**Crystals of three elements compared by density of states near the Fermi level and volume per atom**

Calculated with r2SCAN+SOC in the unnamed plane-wave code, the density of states near the Fermi level and volume per atom of 11 crystals of three elements are collected in the table below.

| crystal | structure | DOS within 0.2 eV of the Fermi level (states/eV per atom) | volume per atom (Å³) |
|---|---|---|---|
| V2GaC | R3m | 0.5 | 11.746 |
| ZrVC2 | R-3m | 0.4 | 10.889 |
| Ti3Zn2W | P4/mmm | 0.8 | 15.621 |
| Hf2InC | R3m | 0.2 | 17.566 |
| TiNbC | P3m1 | 0.9 | 13.535 |
| Ga2BC2 | I4/mmm | 0.1 | 10.904 |
| HfWN2 | P3m1 | 0.2 | 13.096 |
| TiNbAl4 | Amm2 | 0.4 | 15.862 |
| Zr4CN3 | Cmmm | 0.3 | 12.316 |
| TiMoC | P3m1 | 0.5 | 12.546 |
| Li2AuBi | F-43m | 0.1 | 19.135 |

Sorting by volume per atom does not bring the densities of states near the Fermi level into any recognisable pattern. Similar volume per atom does not guarantee similar density of states near the Fermi level: Ti3Zn2W (15.621 Å³, 0.8 states/eV per atom) and TiNbAl4 (15.862 Å³, 0.4 states/eV per atom) are a case in point. Of all entries, Li2AuBi has the largest volume per atom at 19.135 Å³, while ZrVC2 has the smallest at 10.889 Å³.